Listed below are the minimum direct gap, effective electron mass, volume per atom and density of 6 crystals that contain oxygen, as calculated with LAK in VASP 6.6.1.

| crystal | structure | minimum direct gap (eV) | electron mass (mₑ) | volume per atom (Å³) | density (g/cm³) |
|---|---|---|---|---|---|
| GeSnO4 | F-43m | 2.9 | 0.33 | 24.9 | 2.842 |
| Y2GaInO6 | R3 | 3.7 | 0.37 | 13.2 | 5.787 |
| SrTiO3 | cubic perovskite | 2.8 | 0.65 | 12.3 | 4.971 |
| ZrHf3O8 | C2/m | 4.3 | 0.87 | 12.8 | 8.190 |
| VPO5 | C2/c | 1.5 | 1.05 | 11.2 | 3.427 |
| CdMoSiO6 | P312 | 2.5 | 1.25 | 11.5 | 5.326 |

Crystals with a larger effective electron mass mostly have a smaller volume per atom. ZrHf3O8 and SrTiO3 go against this tendency. With an effective electron mass of 0.87 mₑ, ZrHf3O8 is above SrTiO3 (0.65 mₑ), while the volume per atom of ZrHf3O8, 12.8 Å³, is larger than that of SrTiO3, 12.3 Å³. Of all crystals here, VPO5 comes out with the smallest volume per atom, 11.2 Å³. At the other end is GeSnO4, with 24.9 Å³.